Computed degree of spin polarisation near the Fermi level, maximum atomic spin moment, density of states near the Fermi level and Fermi velocity of crystals that contain chromium

Calculations with PBE in CP2K gave degree of spin polarisation near the Fermi level, maximum atomic spin moment, density of states near the Fermi level and Fermi velocity for 10 crystals that contain chromium. The table collects the results. The crystal structures had been relaxed beforehand with PBEsol.

\begin{tabular}{lrrrrr}
\hline
crystal & structure & degree of spin polarisation (\%) & max. spin moment of an atom (μB) & DOS within 0.2 eV of the Fermi level (states/eV per atom) & mean Fermi velocity (×10⁵ m/s) \\
\hline
CrCdTe2 & R3m & 100.0 & 4.3 & 0.494 & 3.545 \\
Nb2CrFe & P4/mmm & 18.3 & 1.0 & 0.726 & 3.116 \\
CrMoN2 & P3m1 & 39.4 & 2.0 & 0.581 & 2.508 \\
ZnCrSe2 & P3m1 & 100.0 & 4.1 & 0.390 & 3.017 \\
MnCrGeP & P3m1 & 3.2 & 1.9 & 0.801 & 1.875 \\
CrSe & NiAs type & 41.8 & 3.8 & 0.645 & 3.638 \\
HfCrN2 & P4/mmm & 26.3 & 3.1 & 0.330 & 6.009 \\
CrN & rock salt & 73.3 & 2.7 & 1.065 & 2.251 \\
CrMoN2 & P-6m2 & 46.3 & 1.3 & 0.608 & 2.627 \\
TaCrC2 & R-3m & 29.3 & 2.2 & 0.418 & 4.449 \\
\hline
\end{tabular}

In most pairs of crystals, the one with the higher degree of spin polarisation near the Fermi level also has the larger maximum atomic spin moment. One exception is CrMoN2 (P-6m2). Its degree of spin polarisation near the Fermi level of 46.3 % exceeds the 26.3 % of HfCrN2. Its maximum atomic spin moment, 1.3 μB, is nevertheless smaller than the 3.1 μB of HfCrN2.